## Volume per atom, formation energy and density of crystals that contain aluminium

Listed below are 11 crystals that contain aluminium together with their volume per atom, formation energy and density. The values come from PBEsol calculations performed in VASP. The mean atomic mass requires no calculation beyond the chemical formula of each crystal.

```
crystal               volume per atom (Å³)  formation energy (eV/atom)  density (g/cm³)  mean atomic mass (u)
ZrAlMoN3 (I4mm)                      10.10                      -1.154              7.0                  42.7
Al2SnPbO6 (Fm-3m)                    10.43                      -1.930              7.6                  47.6
AlNi2Cu4Pt (R-3m)                    11.88                      -0.134             10.4                  74.2
AlCu3 (Pmm2)                         12.09                      -0.158              7.5                  54.4
ScNb2AlO8 (C222)                     12.22                      -3.006              4.4                  32.1
Y2AlCu3O6 (C2/m)                     13.21                      -2.286              5.1                  41.0
TiAl2Co2Ni (P-4m2)                   14.33                       0.119              5.4                  46.4
Al2Ga3InAs3N3 (P31m)                 16.94                      -0.335              5.3                  53.7
AlIn4P4N (R3m)                       22.30                      -0.089              4.6                  62.4
Al2Ga3SbAs4 (R3m)                    23.94                      -0.274              4.7                  68.5
Al2GaIn5Sb2P6 (Pm)                   25.44                      -0.187              4.6                  70.4
```

- In general, the volume per atom falls as the density rises, though not in every case.
- Al2Ga3InAs3N3 and ScNb2AlO8 run counter to this tendency. Al2Ga3InAs3N3 has the higher density of the two, 5.3 g/cm³ against 4.4 g/cm³, but a larger volume per atom, 16.94 Å³ against 12.22 Å³.
- The atoms of Al2Ga3InAs3N3 are on average heavier than those of ScNb2AlO8 (53.7 u against 32.1 u). This outweighs the larger volume per atom of Al2Ga3InAs3N3 and makes it the denser crystal, since density is the mean atomic mass divided by the volume per atom.
- The volumes per atom range from 10.10 Å³ for ZrAlMoN3 to 25.44 Å³ for Al2GaIn5Sb2P6.
- Averaged over the 3 crystals that contain gallium, the volume per atom is 22.11 Å³. The remaining crystals average 13.32 Å³.